Lattice parameter b and formation energy of crystals of space group Pmm2 that contain iodine

For 6 crystals of space group Pmm2 that contain iodine I calculated the lattice parameter b and formation energy with PBE, using Quantum ESPRESSO, and collected the results below.

```
crystal  b (Å)  formation energy (eV/atom)
CaMgAsI   4.79                     -0.9222
BaPbAsI   5.45                     -0.7383
BaPbPI    5.23                     -0.7148
SrPbPI    4.97                     -0.6955
CaPbPI    4.73                     -0.6809
MgCuPI    4.35                     -0.2929
```

The lattice parameter b runs from 4.35 Å for MgCuPI up to 5.45 Å for BaPbAsI. There is a rough inverse trend. A larger lattice parameter b usually comes with a lower formation energy. BaPbPI and CaMgAsI go against this. BaPbPI has the larger lattice parameter b of the two (5.23 Å against 4.79 Å), yet its formation energy is higher: -0.7148 eV/atom against -0.9222 eV/atom. Here one element moves down its group (CaPbPI 4.73 Å, SrPbPI 4.97 Å, BaPbPI 5.23 Å), and the lattice parameter b keeps rising.